Computed formation energy, mean nearest-neighbour distance and density for a set of crystals that contain indium

Table 1 gives calculated values of formation energy, mean nearest-neighbour distance and density for 14 crystals that contain indium. The calculations used vdW-DF-cx and were run in SIESTA 5.4.2. The mean atomic mass is not a calculated result. It follows directly from the chemical formula.

\begin{tabular}{lrrrr}
\hline
crystal & mean atomic mass (u) & formation energy (eV/atom) & mean nearest-neighbour distance (Å) & density (g/cm³) \\
\hline
InAg9AuBi (Pm) & 124.30 & 0.01 & 2.9016 & 11.2 \\
InTlSe2 (R3m) & 119.29 & -0.56 & 2.9205 & 7.2 \\
In5Sb3As2 (R3m) & 108.92 & -0.09 & 2.7374 & 5.5 \\
InSiTe3 (P-31m) & 105.14 & -0.22 & 2.5936 & 5.7 \\
In4BSb4As (R3m) & 103.21 & 0.15 & 2.6333 & 5.6 \\
GaIn2Sb2As (C2) & 102.97 & 0.00 & 2.8210 & 6.7 \\
AlGa2InSb3As (Cm) & 90.18 & -0.15 & 2.6138 & 5.1 \\
GaIn3Se6 (R3) & 88.80 & -0.50 & 2.6631 & 5.8 \\
In2AsP (R3m) & 83.88 & -0.17 & 2.5991 & 5.1 \\
VInP2I2 (P-6m2) & 80.25 & -0.38 & 2.6942 & 5.2 \\
VInP2Br2 (P-6m2) & 64.59 & -0.50 & 2.6230 & 4.6 \\
InCuSn2O6 (R3) & 51.18 & -1.44 & 2.0680 & 6.7 \\
Na5In3O4 (C2/m) & 43.62 & -1.11 & 2.3396 & 4.1 \\
ScAlGaInO6 (R3) & 35.25 & -2.64 & 1.9657 & 5.4 \\
\hline
\end{tabular}

Across the table, the mean nearest-neighbour distance is largest for InTlSe2 and smallest for ScAlGaInO6. The two values are 2.9205 Å and 1.9657 Å. The data show a tendency for the mean nearest-neighbour distance and the mean atomic mass to move together. A crystal with a larger mean nearest-neighbour distance mostly has a higher mean atomic mass. The trend does not hold for VInP2I2 relative to InSiTe3. The mean nearest-neighbour distance is larger for VInP2I2 (2.6942 Å) than for InSiTe3 (2.5936 Å). The mean atomic mass of VInP2I2 (80.25 u) is nonetheless lower than that of InSiTe3 (105.14 u). A similar mean nearest-neighbour distance does not imply a similar mean atomic mass. InSiTe3 and VInP2Br2 have mean nearest-neighbour distances of 2.5936 Å and 2.6230 Å but mean atomic masses of 105.14 u and 64.59 u.